**Mean nearest-neighbour distance and work function across a set of films with (11-20) faces that contain copper**

Using VASP with PBEsol, the mean nearest-neighbour distance and work function were calculated for 10 films with (11-20) faces that contain copper, and the results are collected in the table below.

| crystal | crystal structure | film | mean nearest-neighbour distance (Å) | work function (eV) |
|---|---|---|---|---|
| CuIr(11-20) | WC type | 6.6 Å | 2.533 | 4.8 |
| CoCuSi4(11-20) | R-3m | 7.7 Å | 2.302 | 4.6 |
| LaGaCu(11-20) | – | 8 Å, Cu at the surface | 2.625 | 3.3 |
| AlCu(11-20) | R-3m | 5.5 Å | 2.473 | 4.1 |
| Al3CuPt(11-20) | P3m1 | 6.3 Å | 2.484 | 4.7 |
| SrMgCuSb2(11-20) | P3m1 | 4.4 Å | 2.705 | 4.0 |
| Co2Cu(11-20) | CdI2 type | 3.7 Å | 2.321 | 4.5 |
| Cu2Ag3Au5(11-20) | – | 7 Å, Cu at the surface | 2.625 | 4.9 |
| Al5Cu7Sn2(11-20) | – | 10 Å, Sn at the surface | 2.494 | 4.3 |
| NiCuTeSe(11-20) | R3m | 3.7 Å | 2.345 | 4.7 |

Of the crystals in the table, Cu2Ag3Au5(11-20) has the largest work function, at 4.9 eV, and LaGaCu(11-20) has the smallest work function, at 3.3 eV. The work function and the mean nearest-neighbour distance do not seem to be related in any clear way for these crystals.